**Defect formation energy and outward shift of the neighbours across zinc vacancies**

The table lists defect formation energy and outward shift of the neighbours for 9 zinc vacancies. All values were calculated with PET-OMat-S+D3(BJ) in UPET.

```
crystal,crystal structure,defect,defect formation energy (eV),mean outward shift of neighbours (Å)
Mg3Zn2CdO6,P3m1,"Zn vacancy (site 2 of 2), cell of 35 atoms",5.25,0.35
ZnSnN2,R3m,"Zn vacancy, cell of 27 atoms",4.64,0.21
ZnO,rock salt,"Zn vacancy, cell of 31 atoms",3.73,0.14
Mg3Zn2O5,R-3m,"Zn vacancy, cell of 39 atoms",4.99,0.08
Zn3SiGe2N6,C2/m,"Zn vacancy (site 1 of 2), cell of 35 atoms",1.92,0.06
Zn5CdS6,P3m1,"Zn vacancy (site 3 of 5), cell of 47 atoms",3.81,-0.07
Zn3CdS4,P3m1,"Zn vacancy (site 1 of 3), cell of 31 atoms",3.81,-0.08
Zn3Se2S,P3m1,"Zn vacancy (next to 1 S and 3 Se), cell of 23 atoms",3.25,-0.13
ZnTe,P6_3mc,"Zn vacancy (site 2 of 2), cell of 31 atoms",1.17,-0.18
```

Sort the crystals by defect formation energy. The outward shift of the neighbours then mostly rises along the list. So a higher defect formation energy tends to go with a larger outward shift of the neighbours. Compare the Zn vacancy in Zn3CdS4 with the Zn vacancy in Zn3SiGe2N6. The Zn vacancy in Zn3CdS4 has the higher defect formation energy: 3.81 eV against 1.92 eV. Its outward shift of the neighbours is smaller, though: -0.08 Å against 0.06 Å. The defect formation energy ranges from 1.17 eV for the Zn vacancy in ZnTe to 5.25 eV for the Zn vacancy in Mg3Zn2CdO6. Group the crystals. 3 of them contain oxygen, with a mean defect formation energy of 4.66 eV. The others give a mean of 3.10 eV.

The defect energies assume neutral defects. The reference for exchanged atoms is the pure elements.